### Volume per atom and density of states near the Fermi level across crystals of four elements

The following table gives volume per atom and density of states near the Fermi level for 14 crystals of four elements. The values were obtained from BEEF-vdW calculations performed with VASP. Mean atomic mass is included as a quantity fixed by the formula, independent of the calculations.

| crystal | structure | mean atomic mass (u) | volume per atom (Å³) | DOS within 0.2 eV of the Fermi level (states/eV per atom) |
|---|---|---|---|---|
| Ti2Pd3MoGe3 | Amm2 | 81.0 | 15.87 | 0.84 |
| BaNaZr2O6 | P4/mmm | 43.9 | 14.95 | 0.60 |
| TiAlWMo | P4mm | 88.7 | 15.91 | 0.58 |
| Ti2TaPd3Ge3 | Amm2 | 90.4 | 16.06 | 0.58 |
| NbMo2Te4Se2 | P3m1 | 105.9 | 26.40 | 0.56 |
| Al4Co2AgRu | I4/mmm | 54.3 | 13.27 | 0.44 |
| TaAlMoC | P6_3mc | 79.0 | 13.94 | 0.44 |
| CdAu2GeS4 | Amm2 | 88.4 | 24.49 | 0.34 |
| ZrTaAlC | P6_3mc | 77.8 | 15.74 | 0.33 |
| NbW2CN2 | Cm | 83.4 | 10.62 | 0.32 |
| InBAsP | R3m | 57.9 | 19.26 | 0.31 |
| Zr3HfCN3 | Pm-3m | 63.3 | 12.28 | 0.29 |
| AlAgPbTe4 | I-4 | 121.8 | 36.53 | 0.23 |
| TiW2CN2 | Cm | 75.9 | 10.20 | 0.10 |

Among the crystals listed, Ti2Pd3MoGe3 has the highest density of states near the Fermi level (0.84 states/eV per atom) and TiW2CN2 the lowest (0.10 states/eV per atom). The density of states near the Fermi level and the volume per atom of these crystals do not appear to be related in any systematic way.